**Linear thermal expansion coefficient at 300 K, volume per atom, Debye temperature and longitudinal speed of sound in a set of crystals that contain zirconium**

Here we look at 9 crystals that contain zirconium. Their linear thermal expansion coefficient at 300 K, volume per atom, Debye temperature and longitudinal speed of sound were calculated with PET-OMAD-S in UPET 0.3.1 and are given in the table.

```
crystal        structure  linear thermal expansion at 300 K (×10⁻⁶/K)  volume per atom (Å³)  elastic Debye temperature (K)  longitudinal speed of sound (km/s)
Zr3Au              Pm-3n                                          9.1                 20.18                         304.60                               4.533
ZrMo2        cubic Laves                                          4.6                 17.79                         272.48                               5.099
ZrSi2               Cmcm                                          8.9                 16.30                         561.10                               7.088
ScZrRu2           P4/mmm                                          8.1                 16.28                         377.64                               5.468
Zr2CN             P4/mmm                                          6.1                 12.23                         664.51                               7.835
ScZrNi4Si4          Cmmm                                         10.4                 13.48                         460.62                               6.410
ZrPtSi      half-Heusler                                          6.4                 18.68                         315.99                               4.998
ZrFe2Si2          I4/mmm                                          8.0                 13.43                         504.02                               6.761
ZrHfNi2Sn2         P-4m2                                          8.7                 18.51                         343.41                               4.848
```

The largest volume per atom belongs to Zr3Au (20.18 Å³). The smallest volume per atom belongs to Zr2CN (12.23 Å³). The volume per atom and the longitudinal speed of sound mostly move in opposite directions here.

Not every pair fits. ZrSi2 has a volume per atom of 16.30 Å³ and ScZrNi4Si4 one of 13.48 Å³, so the volume per atom of ZrSi2 is larger, but the longitudinal speed of sound of ZrSi2 is higher: 7.088 km/s, compared with 6.410 km/s for ScZrNi4Si4. With volumes per atom of 16.30 Å³ and 16.28 Å³, ZrSi2 and ScZrRu2 are nearly alike in this respect, yet the longitudinal speed of sound of ZrSi2 is 7.088 km/s and that of ScZrRu2 is 5.468 km/s.